### Calculated net spin moment per atom and degree of spin polarisation near the Fermi level for crystals that contain iron

We calculated net spin moment per atom and degree of spin polarisation near the Fermi level for 7 crystals that contain iron with r2SCAN+rVV10, running the unnamed code. The values follow. Before these calculations, all structures had been relaxed with r2SCAN.

```
crystal      structure  net moment per atom (μB)  degree of spin polarisation (%)
Ba2FeBiO6        Fm-3m                     0.305                               56
Fe3Pt       Cu3Au type                     2.343                               76
FeCo4Ni4        I4/mmm                     1.431                               72
GaFe3       Cu3Au type                     1.815                               44
MnFeNi3Pd3        Pmmm                     1.300                               43
FeSn            P6/mmm                     1.203                                2
In2FeF4         I4/mmm                     0.575                               93
```

Across these crystals, degree of spin polarisation near the Fermi level and net spin moment per atom appear unrelated. Of all entries, Fe3Pt has the largest net spin moment per atom (2.343 μB) and Ba2FeBiO6 the smallest (0.305 μB).